Calculated band gaps of crystals that contain tellurium

The table lists the band gaps of 8 crystals that contain tellurium, calculated with r2SCAN in VASP. The structures used here were first relaxed with LDA. The column of mean atomic mass comes from the chemical formula alone.

| crystal | structure | mean atomic mass (u) | band gap (eV) |
|---|---|---|---|
| Na2Ag2TeSe | P4mm | 78 | 0.707 |
| Cd3HgTe3S | Ima2 | 119 | 0.700 |
| Ta2Te | P-3m1 | 163 | 0.000 |
| Hf2TeSO2 | P2_1 | 91 | 2.176 |
| GeSb2Te4 | I-4m2 | 118 | 0.000 |
| Ge2SnTeSe2 | I4/mmm | 92 | 0.000 |
| Cd3HgTe3S | Imm2 | 119 | 0.663 |
| WTeO6 | P4mm | 51 | 1.147 |

In most cases, the band gap is smaller where the mean atomic mass is higher. Cd3HgTe3S (Ima2) has a higher mean atomic mass than Ge2SnTeSe2 (119 u against 92 u). Its band gap is nevertheless larger: 0.700 eV against 0.000 eV. Similar mean atomic mass, different band gap: Hf2TeSO2 with 91 u and 2.176 eV, Ge2SnTeSe2 with 92 u and 0.000 eV.